For 10 point defects in crystals that contain carbon I calculated the change in volume per atom and distance to the site's neighbours with MACE-MPA-0, running the calculations in MACE 0.3.16. The results are in the table that follows.

```
crystal   crystal structure                      defect  change in volume (%)  mean distance to neighbours (Å)
HfTa4C5                R-3m                        5% N                 -0.13                             2.27
SiSnC2                 P3m1  Al-doped, cell of 36 atoms                  0.49                             2.09
VGaC2                   R3m   W-doped, cell of 28 atoms                  0.58                             2.01
TaNbC2                P-3m1                    12.5% Sb                  0.66                             2.18
ZrTiCN                  R3m                     12.5% B                  0.82                             2.24
Hf2CN                 P-3m1  Bi-doped, cell of 36 atoms                  1.65                             2.47
Nb4CN2                I-4m2   P-doped, cell of 35 atoms                  2.14                             2.38
Ti2CS              P6_3/mmc   P-doped, cell of 32 atoms                  2.26                             2.35
TaCr3CN3               P3m1  Si-doped, cell of 32 atoms                  2.37                             2.36
TiTaCN                  R3m   S-doped, cell of 28 atoms                  3.45                             2.39
```

The distance to the site's neighbours ranges from 2.01 Å for W-doped VGaC2 to 2.47 Å for Bi-doped Hf2CN. As a tendency, the change in volume per atom and the distance to the site's neighbours rise together in this table.

Si-doped TaCr3CN3 and Bi-doped Hf2CN go against this: with 2.37 % against 1.65 %, Si-doped TaCr3CN3 has the larger change in volume per atom, while its distance to the site's neighbours (2.36 Å) is smaller than that of Bi-doped Hf2CN (2.47 Å). The 5 crystals that contain nitrogen have a mean distance to the site's neighbours of 2.37 Å, the others one of 2.18 Å.